The following 10 crystals of space group I-4 are listed with their density, volume per atom and band gap, as calculated with r2SCAN in the unnamed program. Unlike the other columns, the mean atomic mass is not calculated but taken from the formula of each crystal.

| crystal | mean atomic mass (u) | density (g/cm³) | volume per atom (Å³) | band gap (eV) |
|---|---|---|---|---|
| ZrTiSi2O8 | 26.9 | 4.779 | 9.4 | 2.828 |
| TaVAl2O8 | 34.5 | 5.993 | 9.6 | 2.353 |
| ZrHf2TiO8 | 52.0 | 7.884 | 11.0 | 3.894 |
| Fe3P | 49.6 | 7.240 | 11.4 | 0.000 |
| ScAl2InN4 | 33.7 | 4.481 | 12.5 | 3.032 |
| ScPO4 | 23.3 | 1.786 | 21.7 | 5.789 |
| LiIn2CuS4 | 53.5 | 4.056 | 21.9 | 1.149 |
| LiIn2CuSe4 | 77.0 | 5.047 | 25.3 | 0.819 |
| SiGe4SnPb2 | 106.5 | 6.311 | 28.0 | 0.000 |
| LiIn2CuTe4 | 101.3 | 5.312 | 31.7 | 1.014 |

There is a tendency for a higher mean atomic mass to go with a larger volume per atom. The trend does not hold everywhere. Compared with ScPO4, TaVAl2O8 has a higher mean atomic mass (34.5 u against 23.3 u), but its volume per atom is smaller (9.6 Å³ against 21.7 Å³). A steady rise in volume per atom is seen in LiIn2CuS4 21.9 Å³, LiIn2CuSe4 25.3 Å³, LiIn2CuTe4 31.7 Å³, where one element moves down its group and the rest stays unchanged.